# Table of effective hole mass, minimum direct gap and effective electron mass for sheets that contain antimony

Calculations with LDA in GPAW 26.7.0 gave the effective hole mass, minimum direct gap and effective electron mass shown below for 6 sheets that contain antimony. Structural relaxation was done separately, with r2SCAN+D3(BJ), prior to these calculations.

| crystal | form | hole mass (mₑ) | minimum direct gap (eV) | electron mass (mₑ) |
|---|---|---|---|---|
| SbI3 | single layer | 1.348 | 2.3 | 0.4 |
| Bi3SbTe3Se3 | 2 layers | 0.341 | 0.5 | 0.1 |
| BiSb5Te9 | 2 layers | 0.328 | 0.5 | 0.1 |
| Sb6Te4Se4S | 2 layers | 0.450 | 0.5 | 0.1 |
| BiSb5Te7Se2 | single layer | 0.383 | 0.9 | 0.1 |
| BiSb3Te5Se | 2 layers | 0.366 | 0.4 | 0.1 |

The effective electron mass and the effective hole mass tend to rise together. Where the effective electron mass is larger, the effective hole mass is mostly larger. The extremes of effective hole mass are 1.348 mₑ for SbI3 and 0.328 mₑ for BiSb5Te9.